**Transverse speed of sound, volume per atom, density and formation energy across a set of crystals that contain selenium**

Calculations with PBE in CP2K 2026.2 provide the transverse speed of sound, volume per atom, density and formation energy of the 15 crystals that contain selenium gathered in the table below.

```
crystal     structure  transverse speed of sound (km/s)  volume per atom (Å³)  density (g/cm³)  formation energy (eV/atom)
Hg4TeSeS2        P3m1                               1.3                 30.63            7.272                       −0.15
Ge2TeSe          R-3m                               2.7                 25.05            5.830                       −0.16
Ge4Se3S        P4/mmm                               2.9                 22.24            5.222                       −0.24
HgCdSe2         P-4m2                               1.5                 30.62            6.386                       −0.42
SnPbSeS           R3m                               1.9                 27.76            6.534                       −0.47
Pb2TeSe          R-3m                               1.8                 32.58            7.911                       −0.48
Cd2TeSe         P-4m2                               1.6                 33.38            5.365                       −0.53
Pb4Se3S         Pm-3m                               1.9                 29.76            7.655                       −0.54
Pb2SeS         P4/mmm                               2.0                 29.07            7.504                       −0.55
Pb7Se3S4         R-3m                               2.0                 28.29            7.612                       −0.56
Cd4TeSeS2        P3m1                               1.7                 29.87            5.005                       −0.57
Zn4TeSeS2          Pm                               2.4                 23.37            4.727                       −0.70
Li2AlInSe4        I-4                               2.0                 25.47            3.843                       −1.00
Sr4Te3Se        Pm-3m                               2.3                 36.31            4.643                       −1.83
SrZrSeO2       P4/mmm                               3.5                 19.43            4.953                       −2.54
```

Among these crystals the transverse speed of sound is highest for SrZrSeO2, at 3.5 km/s, and lowest for Hg4TeSeS2, at 1.3 km/s. The transverse speed of sound broadly moves against the volume per atom, so that crystals whose volume per atom is larger tend to have a transverse speed of sound that is lower. Compare Sr4Te3Se and Cd4TeSeS2. Although the volume per atom of Sr4Te3Se is larger (36.31 Å³ against 29.87 Å³), its transverse speed of sound (2.3 km/s) is higher than the 1.7 km/s of Cd4TeSeS2. Averaged over the 3 crystals that contain cadmium, the transverse speed of sound comes to 1.6 km/s, compared with 2.2 km/s for the remainder.